**Crystals of four elements: density of states near the Fermi level, mean nearest-neighbour distance and formation energy**

Using VASP with PBEsol, the density of states near the Fermi level, mean nearest-neighbour distance and formation energy were calculated for 12 crystals of four elements, and the results are collected in the table below.

| crystal | structure | DOS within 0.2 eV of the Fermi level (states/eV per atom) | mean nearest-neighbour distance (Å) | formation energy (eV/atom) |
|---|---|---|---|---|
| Ca4Li2CdAg | R-3m | 0.9 | 3.23 | −0.1677 |
| ZrTi2NbSi4 | Pmm2 | 0.6 | 2.62 | −0.5563 |
| NaLiTa2Se6 | Cmmm | 0.2 | 2.61 | −0.6829 |
| MnGaNiPt | F-43m | 0.6 | 2.58 | −0.3680 |
| TiTaVSi6 | P2 | 0.3 | 2.51 | −0.6108 |
| LaYTi2S6 | Fm-3m | 0.4 | 2.51 | −1.5094 |
| MnHgSeS | P3m1 | 0.1 | 2.45 | −0.2218 |
| Nb3Co3Si2Ge | P-6 | 0.8 | 2.43 | −0.6301 |
| Ti2NbAs2C | P3m1 | 0.7 | 2.37 | −0.7341 |
| Sn2BrNF4 | Pmmm | 0.6 | 2.15 | −1.1461 |
| AlGaSbN | Pmc2_1 | 0.2 | 2.12 | −0.2707 |
| ZrTi3NbN5 | I4mm | 0.4 | 2.11 | −1.7701 |

No clear tendency links the mean nearest-neighbour distance to the density of states near the Fermi level in these results. Looking at the density of states near the Fermi level, the two ends of the range are Ca4Li2CdAg with 0.9 states/eV per atom and MnHgSeS with 0.1 states/eV per atom. The density of states near the Fermi level of NaLiTa2Se6 is 0.2 states/eV per atom and that of MnGaNiPt is 0.6 states/eV per atom, a clear difference, even though their mean nearest-neighbour distance is nearly the same (2.61 Å and 2.58 Å).